Using HSE06@PBE in GPAW 26.7.0, we calculated the band gaps of 15 crystals that contain tin, and the results are listed below. The structures used here had been relaxed beforehand with a different method, PBEsol. For mean atomic mass, the formula is all that is needed, so this column is not a calculated property.

```
crystal,structure,mean atomic mass (u),band gap (eV)
MgSnB2O6,R-3,26,5.751
Si4Ge3SnC8,R3m,34,2.087
Ca2SnO4,Pbam,38,4.465
BaAl2SnO6,I-42m,41,2.287
SiSn3O8,P2/m,43,3.230
Si5Sn,C2/m,43,0.829
K2BaSnO4,C2/m,50,3.342
SnO2,Imma,50,3.479
HfGe2SnO6,P4/mmm,54,2.829
Cs2SnF6,P-3m1,55,8.016
BaSr2Sn4PbO12,P4/mmm,59,3.030
SnCl2,Pnma,63,3.872
SnPbO3,Pnma,75,2.661
K2SnBr6,Fm-3m,75,2.124
CsRbSnPbCl6,P2/m,76,2.057
```

The table spans band gap values from 0.829 eV for Si5Sn up to 8.016 eV for Cs2SnF6. Knowing the band gap of a crystal in this set tells you little about its mean atomic mass.